## Calculated mean nearest-neighbour distance, shear modulus and Debye temperature of elemental crystals

For 7 elemental crystals, the mean nearest-neighbour distance, shear modulus and Debye temperature were computed with PBE, using the unnamed plane-wave code. The results are given in the table.

| crystal | mean nearest-neighbour distance (Å) | shear modulus (GPa) | elastic Debye temperature (K) |
|---|---|---|---|
| Ca (I4/mmm) | 3.90 | 8.07 | 216 |
| Pd (Fd-3m) | 2.73 | 51.10 | 286 |
| Rh (Fd-3m) | 2.67 | 77.65 | 354 |
| Ni (Fd-3m) | 2.43 | 77.37 | 445 |
| Co (Fd-3m) | 2.43 | 81.55 | 457 |
| Cr (bcc) | 2.47 | 127.75 | 607 |
| C (P6_3/mmc) | 1.54 | 523.50 | 2223 |

Crystals with a higher Debye temperature mostly have a higher shear modulus as well, though this is a tendency and not a strict rule. Compare Ni with Rh. Although Ni has the higher Debye temperature (445 K versus 354 K), its shear modulus of 77.37 GPa is lower than the 77.65 GPa of Rh. The shear modulus is highest for C (523.50 GPa) and lowest for Ca (8.07 GPa).